For this numerical experiment the minimum optical phonon frequency, lattice parameter a and elastic constant C12 of 6 crystals with the half-Heusler structure that contain germanium were calculated with PET-OMAD-S, using UPET 0.3.1, and the results are collected in the following table.

| crystal | min. optical phonon at Γ (cm⁻¹) | a (Å) | C12 (GPa) |
|---|---|---|---|
| MgCdGe | 134.0 | 6.382 | 40.57 |
| InCuGe | 49.0 | 6.165 | 73.23 |
| MgInGe | 118.0 | 6.605 | 46.57 |
| HfPtGe | 169.4 | 6.105 | 129.18 |
| TiPtGe | 198.9 | 5.917 | 130.04 |
| ZrPtGe | 177.4 | 6.133 | 119.85 |

A general tendency emerges from the data, in that a lower elastic constant C12 is usually found in crystals with a larger lattice parameter a. One pair that departs from this trend is MgInGe and MgCdGe. Although the lattice parameter a of MgInGe is larger (6.605 Å compared with 6.382 Å), its elastic constant C12 of 46.57 GPa is higher than the 40.57 GPa found for MgCdGe.